For 14 crystals of space group F-43m that contain platinum, the lattice parameter a, density and minimum optical phonon frequency were calculated with MACE-MPA-0, using MACE. The results are given in the following table.

| crystal | a (Å) | density (g/cm³) | min. optical phonon at Γ (cm⁻¹) |
|---|---|---|---|
| GaFe2Pt | 6.010 | 11.517 | 144.37 |
| MnGaFePt | 6.041 | 11.317 | 144.17 |
| Fe2PtSn | 6.239 | 11.639 | 127.80 |
| GaNiCuPt | 5.951 | 12.200 | 124.07 |
| MnGaNiPt | 6.049 | 11.355 | 121.38 |
| MnNiPtGe | 6.078 | 11.281 | 99.81 |
| GaNiPtRe | 6.116 | 14.798 | 88.18 |
| MnGaAgPt | 6.303 | 11.341 | 85.52 |
| ZnGaAgPt | 6.337 | 11.432 | 77.22 |
| ScInPdPt | 6.594 | 10.688 | 76.71 |
| GaCdAgPt | 6.524 | 11.606 | 70.48 |
| CdPtRhBi | 6.757 | 13.332 | 62.93 |
| CoAuPtSn | 6.454 | 14.074 | 60.56 |
| GaInAgPt | 6.642 | 11.052 | 31.64 |

The minimum optical phonon frequency ranged from 31.64 cm⁻¹ for GaInAgPt to 144.37 cm⁻¹ for GaFe2Pt. The minimum optical phonon frequency and the lattice parameter a tended to move in opposite directions: where the minimum optical phonon frequency was higher, the lattice parameter a was usually smaller. A comparison of MnGaFePt and GaNiCuPt gave a contrary result: MnGaFePt had a higher minimum optical phonon frequency (144.17 cm⁻¹, against 124.07 cm⁻¹ for GaNiCuPt), but its lattice parameter a was larger (6.041 Å, against 5.951 Å). Among the crystals in the table, 3 contain iron. Their mean minimum optical phonon frequency was 138.78 cm⁻¹, while that of the others was 81.68 cm⁻¹.